## Crystals of space group R-3m compared by degree of spin polarisation near the Fermi level, maximum atomic spin moment and density of states near the Fermi level

LDA calculations in SIESTA gave the degree of spin polarisation near the Fermi level, maximum atomic spin moment and density of states near the Fermi level listed here for 11 crystals of space group R-3m. Structures: relaxed with PBE before these calculations.

| crystal | degree of spin polarisation (%) | max. spin moment of an atom (μB) | DOS within 0.2 eV of the Fermi level (states/eV per atom) |
|---|---|---|---|
| Mn3Cu2O5 | 77.6 | 4.10 | 0.5 |
| NiPd | 76.9 | 0.79 | 1.8 |
| CoAg | 76.3 | 1.72 | 1.3 |
| Fe3Ni2 | 71.8 | 2.65 | 1.3 |
| Ni3Sb | 58.8 | 0.52 | 1.6 |
| FeNi | 53.8 | 2.44 | 0.9 |
| Ni3Ir | 38.3 | 0.61 | 1.9 |
| Fe4Co3 | 33.8 | 2.44 | 1.4 |
| Mn3Co2O5 | 24.9 | 4.18 | 1.0 |
| Mn3Fe2O5 | 5.1 | 4.28 | 0.7 |
| CoMo | 0.1 | 0.22 | 1.3 |

Ni3Ir has the highest density of states near the Fermi level in the table, 1.9 states/eV per atom, and Mn3Cu2O5 the lowest, 0.5 states/eV per atom. Where the maximum atomic spin moment is larger, the density of states near the Fermi level tends to be lower. NiPd goes against this: its maximum atomic spin moment is larger than that of CoMo (0.79 μB against 0.22 μB), yet its density of states near the Fermi level is higher (1.8 states/eV per atom against 1.3 states/eV per atom).